**Crystals that contain palladium and their degree of spin polarisation near the Fermi level and maximum atomic spin moment**

We calculated the degree of spin polarisation near the Fermi level and maximum atomic spin moment of 11 crystals that contain palladium with PBE, using Quantum ESPRESSO 7.5, and collected the results in the table. The mean atomic mass is not a calculated result. It follows directly from the formula.

| crystal | structure | mean atomic mass (u) | degree of spin polarisation (%) | max. spin moment of an atom (μB) |
|---|---|---|---|---|
| Mn3PdN | Pm-3m | 57.05 | 30.83 | 2.70 |
| CoPd3B2 | Fmm2 | 66.64 | 32.74 | 1.30 |
| ScCoPd | Imma | 70.10 | 37.92 | 1.34 |
| Ni3Pd2 | C2/m | 77.78 | 81.27 | 0.83 |
| CoPd | Fd-3m | 82.68 | 73.27 | 1.98 |
| FePd3 | Pmmn | 93.78 | 46.72 | 3.33 |
| Fe2Ag3Pd3 | P4mm | 94.32 | 74.66 | 3.29 |
| FeAgPd6 | P4/mmm | 100.28 | 35.47 | 3.36 |
| MnFe3Pd2Pt2 | P4mm | 103.18 | 49.88 | 3.73 |
| Fe2PdPt | P4mm | 103.30 | 51.20 | 2.98 |
| FeNi3PdPt3 | P-4m2 | 115.45 | 44.31 | 3.10 |

Compare the maximum atomic spin moment and mean atomic mass columns: a larger maximum atomic spin moment tends to go with a higher mean atomic mass. Ni3Pd2 and Mn3PdN break the rule: Mn3PdN has a larger maximum atomic spin moment (2.70 μB against 0.83 μB) and still a lower mean atomic mass (57.05 u against 77.78 u). Mean maximum atomic spin moment: 3.30 μB for the 6 crystals that contain iron, 1.63 μB for all others.